We calculate the density of states near the Fermi level and formation energy of 9 crystals of space group F-43m. We use PBEsol and run the calculations in SIESTA 5.4.2. The table below shows the results. The mean atomic mass is not a calculated result. It follows from the formula alone.

| crystal | DOS within 0.2 eV of the Fermi level (states/eV per atom) | formation energy (eV/atom) | mean atomic mass (u) |
|---|---|---|---|
| Li2CuGe | 0.25 | -0.3253 | 37.51 |
| Li2AlAg | 0.32 | -0.2580 | 37.18 |
| TaW2Mo | 0.41 | -0.1152 | 161.15 |
| CaNbSnPbO6 | 0.49 | -2.1091 | 55.49 |
| Ag2AuGe | 0.19 | 0.0154 | 121.34 |
| Li2AgGe | 0.26 | -0.3513 | 48.59 |
| Ni2CuSn | 0.56 | -0.0371 | 74.91 |
| TiAgRhRu | 1.30 | -0.0789 | 89.93 |
| Li2AuGe | 0.25 | -0.5110 | 70.87 |

Ag2AuGe shows the lowest density of states near the Fermi level, 0.19 states/eV per atom. TiAgRhRu shows the highest, 1.30 states/eV per atom. We find no clear link between the mean atomic mass and the density of states near the Fermi level in these crystals.